## Exercise: electron affinity, band gap and ionisation energy for a set of films with (010) faces

Here 15 films with (010) faces are set out with their electron affinity, band gap and ionisation energy. None of these figures is measured: each was computed with LDA in SIESTA. It should be borne in mind that the atomic positions and cell shapes come from a prior relaxation with PBE.

```
crystal          crystal structure              film  electron affinity (eV)  band gap (eV)  ionisation energy (eV)
Si3Ge(010)                    Imm2  12.9 Å, H-capped                    4.04           0.51                    4.55
Ga3SbAs2(010)                 Imm2            12.6 Å                    4.23           0.52                    4.75
Si2Ge2SnC(010)                  Cm             3.7 Å                    4.23           0.71                    4.94
GaIn5As6(010)                   Cm            19.5 Å                    4.73           0.21                    4.94
K2TaAgS4(010)                 Fddd            10.1 Å                    3.52           1.62                    5.15
AlGaInAs3(010)                Imm2             6.2 Å                    4.86           0.31                    5.18
K2Au2GeSe4(010)               Fddd            10.5 Å                    3.87           1.38                    5.25
AlGa2SbAs2(010)                 Cm             4.2 Å                    3.83           1.49                    5.32
Ga2Se3(010)                     Cc            18.0 Å                    4.51           1.05                    5.56
Ge2SiN4(010)                P2_1/m             7.6 Å                    5.17           0.82                    5.99
Si2GeN4(010)                P2_1/m             4.5 Å                    5.60           0.54                    6.14
ZrHfO4(010)                 P2_1/m             7.2 Å                    2.71           3.48                    6.19
Zn4SeS3(010)                    Cm             3.9 Å                    3.33           3.05                    6.38
Si2N2O(010)                 Cmc2_1             8.3 Å                    3.99           2.83                    6.83
YTaO4(010)                    P2/c             5.5 Å                    3.28           4.56                    7.84
```

Crystals with a larger band gap tend, on the whole, to have a smaller electron affinity. This does not hold for every pair. Although the band gap of Ge2SiN4(010) (0.82 eV) is larger than that of Si3Ge(010) (0.51 eV), the electron affinity of Ge2SiN4(010) is larger: 5.17 eV against 4.04 eV. No crystal in the table exceeds the electron affinity of Si2GeN4(010), which is 5.60 eV, and none falls below that of ZrHfO4(010), which is 2.71 eV. Splitting the table, the mean electron affinity is 3.33 eV for the 3 crystals that contain oxygen and 4.33 eV for the remaining ones.